The minimum direct gap, electron affinity and mean nearest-neighbour distance were calculated for 6 films that contain boron. The method is r2SCAN. The program is VASP 6.6.1.

| crystal | crystal structure | film | minimum direct gap (eV) | electron affinity (eV) | mean nearest-neighbour distance (Å) |
|---|---|---|---|---|---|
| Zn2AgBO4(100) | I-42m | 4.7 Å | 1.49 | 4.99 | 1.714 |
| AlB3P2N2(010) | Cm | 4.6 Å | 0.80 | 4.80 | 1.652 |
| B6P(0001) | R-3m | 7.9 Å | 1.51 | 4.22 | 1.725 |
| InBSb2(11-20) | P3m1 | 4.0 Å | 0.97 | 4.22 | 2.356 |
| InBP2(11-20) | R3m | 3.6 Å | 1.44 | 4.11 | 2.036 |
| AlInBSb3(010) | Cm | 4.2 Å | 1.47 | 3.70 | 2.391 |

The minimum direct gap is largest for B6P(0001) (1.51 eV) and smallest for AlB3P2N2(010) (0.80 eV). No clear tendency connects the minimum direct gap with the mean nearest-neighbour distance in these crystals. For Zn2AgBO4(100), the minimum direct gap is 1.49 eV and the mean nearest-neighbour distance is 1.714 Å. For AlInBSb3(010), they are 1.47 eV and 2.391 Å. So the minimum direct gap matches closely, but the mean nearest-neighbour distance clearly differs.